I ran r2SCAN+D3(BJ) calculations in VASP for 12 point defects in crystals that contain indium, and the table collects their maximum shift of a host atom, outward shift of the neighbours and defect formation energy.

| crystal | crystal structure | defect | max. shift of a host atom (Å) | mean outward shift of neighbours (Å) | defect formation energy (eV) |
|---|---|---|---|---|---|
| GaIn3Se3S | P3m1 | Se-on-S antisite, cell of 32 atoms | 0.037 | 0.03 | 0.176 |
| Ga7InTe3Se5 | P3m1 | Te-on-Se antisite (site 1 of 5), cell of 48 atoms | 0.100 | 0.10 | 0.439 |
| Zn3In2S6 | P3m1 | In vacancy (6-fold site), cell of 32 atoms | 0.163 | -0.06 | 5.453 |
| InSe | P6_3/mmc | In-on-Se antisite, cell of 32 atoms | 0.074 | -0.07 | 1.783 |
| Ga3InTe2S2 | P3m1 | S-on-Te antisite (site 1 of 2), cell of 32 atoms | 0.109 | -0.11 | -0.829 |
| GaInSe2 | P3m1 | Ga-on-In antisite (site 3 of 3), cell of 36 atoms | 0.168 | -0.15 | -0.125 |
| Ga3InS4 | P3m1 | In vacancy, cell of 31 atoms | 1.229 | 0.11 | 3.684 |
| GaInS2 | P6_3mc | In-on-Ga antisite, cell of 32 atoms | 0.202 | 0.14 | 0.058 |
| In2TeSe | P3m1 | In vacancy (site 3 of 4), cell of 31 atoms | 1.095 | -0.59 | 2.335 |
| ZnIn2S4 | R3m | S vacancy (next to 3 In and 1 Zn), cell of 27 atoms | 1.461 | -0.05 | 2.270 |
| In4Se3S | P3m1 | Se-on-S antisite, cell of 32 atoms | 0.039 | 0.04 | 0.130 |
| GaIn2S4 | P3m1 | In vacancy (4-fold site), cell of 27 atoms | 0.452 | -0.26 | -1.234 |

Of all entries, the In-on-Ga antisite in GaInS2 has the largest outward shift of the neighbours, at 0.14 Å, and the In vacancy in In2TeSe has the smallest, at -0.59 Å. In this set, defect formation energy and outward shift of the neighbours do not seem to be related in any clear way.

For the defects, I used the neutral state and the pure elements as the source and sink of atoms.